### Calculated elastic constant C11, mean nearest-neighbour distance and elastic constant C12 of crystals of two elements

What follows is a table of 10 crystals of two elements. The elastic constant C11, mean nearest-neighbour distance and elastic constant C12 given for each were calculated in SIESTA 5.4.2 with PBEsol+D3(BJ).

```
crystal             C11 (GPa)  mean nearest-neighbour distance (Å)  C12 (GPa)
NaBr (rock salt)           63                                 2.91        8.9
InSb (zinc blende)         66                                 2.81       36.9
AlSb (zinc blende)         85                                 2.65       44.7
InSe (P-6m2)               69                                 2.65       28.2
MgS (rock salt)           181                                 2.57       34.0
SrO (rock salt)           213                                 2.55       46.6
SrF2 (fluorite)           142                                 2.47       55.9
CaF2 (fluorite)           175                                 2.33       56.6
MgF2 (fluorite)           249                                 2.13       21.3
Cu2O (Pn-3m)              156                                 1.82      142.9
```

As a broad tendency, the crystals with the higher elastic constant C11 are those with the smaller mean nearest-neighbour distance, but the tendency admits exceptions. The tendency does not hold for SrO and Cu2O. Here the crystal with the higher elastic constant C11, SrO (213 GPa against 156 GPa), has the larger mean nearest-neighbour distance: 2.55 Å against 1.82 Å. MgS and SrF2 also do not follow the tendency. With 181 GPa, the elastic constant C11 of MgS is higher than the 142 GPa of SrF2, while the mean nearest-neighbour distance of MgS, 2.57 Å, is larger than that of SrF2, 2.47 Å. The largest mean nearest-neighbour distance in the table belongs to NaBr (2.91 Å), the smallest to Cu2O (1.82 Å). Along the series MgF2 2.13 Å, CaF2 2.33 Å, SrF2 2.47 Å, in which a single element moves down its group, the mean nearest-neighbour distance goes up with every step.